# Computed band gap, electron affinity and ionisation energy in films with (010) faces

I ran PBEsol+D3 calculations in SIESTA 5.4.2 for 9 films with (010) faces. The table gives the resulting band gap, electron affinity and ionisation energy for each of them. For the structures themselves I relied on a prior relaxation with PBEsol.

| crystal | crystal structure | film | band gap (eV) | electron affinity (eV) | ionisation energy (eV) |
|---|---|---|---|---|---|
| Si2GeN4(010) | P2_1/m | 7.4 Å | 0.99 | 4.8 | 5.8 |
| Al5As4P(010) | Cm | 8.0 Å | 1.10 | 4.2 | 5.3 |
| NaLiAl2Se4(010) | C222_1 | 9.6 Å | 1.14 | 3.3 | 4.4 |
| Na2ZnSnO4(010) | C2/m | 6.3 Å | 1.32 | 3.5 | 4.8 |
| MgCd3S4(010) | P2_1/m | 3.8 Å | 1.36 | 4.1 | 5.5 |
| LiC(010) | Immm | 21.7 Å | 2.56 | 3.6 | 6.1 |
| LiInF4(010) | Pbcn | 17.6 Å | 3.04 | 6.2 | 9.3 |
| MgZnCd2S4(010) | Cm | 4.0 Å | 3.06 | 3.3 | 6.4 |
| CaPbF4(010) | P2_1/m | 7.5 Å | 4.69 | 1.8 | 6.5 |

Of all entries, CaPbF4(010) has the largest band gap, at 4.69 eV, and Si2GeN4(010) the smallest, at 0.99 eV. As a rule, where the ionisation energy is higher, the band gap is larger too. Among the exceptions I count Si2GeN4(010) and Na2ZnSnO4(010). Here the crystal with the higher ionisation energy, Si2GeN4(010) (5.8 eV against 4.8 eV), has the smaller band gap (0.99 eV against 1.32 eV). With ionisation energy values of 6.4 eV and 6.5 eV, MgZnCd2S4(010) and CaPbF4(010) are hard to tell apart by ionisation energy. Their band gap separates them clearly, 3.06 eV against 4.69 eV.